# Debye temperature and lattice parameter b for a set of crystals of space group P-1

Here are calculated values for 9 crystals of space group P-1, covering Debye temperature and lattice parameter b, obtained with PET-MAD-S 1.6 using UPET.

| crystal | elastic Debye temperature (K) | b (Å) |
|---|---|---|
| TaNbW2Si8 | 578 | 6.45 |
| TaVS5 | 393 | 6.86 |
| HfNF | 326 | 5.57 |
| LuAgAs4O12 | 317 | 6.51 |
| TiWMoSnS8 | 301 | 6.76 |
| AlCuPt2F12 | 292 | 5.34 |
| AlAgPt2F12 | 246 | 5.28 |
| AlAuPt2F12 | 212 | 5.27 |
| KTlAs2F12 | 207 | 4.91 |

TaNbW2Si8 has the highest Debye temperature in the table at 578 K, while KTlAs2F12 has the lowest at 207 K. As a rough rule in this table, the lattice parameter b is larger for crystals whose Debye temperature is higher, although not every pair follows it. One pair that goes against the trend is TaNbW2Si8 and TiWMoSnS8. The Debye temperature is 578 K for TaNbW2Si8 and 301 K for TiWMoSnS8, while the lattice parameter b is 6.45 Å and 6.76 Å, so the lattice parameter b of TaNbW2Si8 is smaller despite its higher Debye temperature. The series AlCuPt2F12 292 K, AlAgPt2F12 246 K, AlAuPt2F12 212 K changes only one element, moving down a group, and the Debye temperature decreases each time.

These results do not show whether each crystal can be made in practice, and some of them exist only on paper.